## Calculated minimum direct gaps of crystals of three elements

Here we have calculated the minimum direct gaps for 13 crystals of three elements, using LDA as the method and GPAW as the program, and collected the results in a table. The structures used here were not relaxed with the same method but had been relaxed beforehand with rev-vdW-DF2. The mean atomic mass in the table is not a result of the calculations. It follows directly from the chemical formula.

| crystal | structure | minimum direct gap (eV) | mean atomic mass (u) |
|---|---|---|---|
| B6PN5 | P-62m | 1.0 | 13.82 |
| ZrPtS4 | P2/m | 0.7 | 69.09 |
| GeSiO3 | R-3 | 3.6 | 29.74 |
| CaZnBr4 | P2/m | 2.6 | 70.85 |
| AlTlBr4 | C2/m | 2.8 | 91.83 |
| AlBN2 | Cmm2 | 2.4 | 16.45 |
| ZrPtS4 | P-3m1 | 1.0 | 69.09 |
| AlB2N3 | Fmm2 | 2.2 | 15.10 |
| Li2ICl | Amm2 | 3.9 | 44.06 |
| ZnHgSe2 | P-3m1 | 0.2 | 105.98 |
| PtSnS4 | C2/m | 1.2 | 73.67 |
| CoIrCl6 | C2 | 0.8 | 57.98 |
| PbZrO3 | P4mm | 2.5 | 69.28 |

Of all the crystals listed, Li2ICl has the largest minimum direct gap (3.9 eV) and ZnHgSe2 the smallest (0.2 eV). The mean atomic mass and the minimum direct gap do not seem to follow each other in any clear way for the crystals listed. The mean atomic mass of ZrPtS4 (P2/m) (69.09 u) is almost equal to that of PbZrO3 (69.28 u), and yet their values of minimum direct gap are clearly apart: 0.7 eV for ZrPtS4 (P2/m) and 2.5 eV for PbZrO3.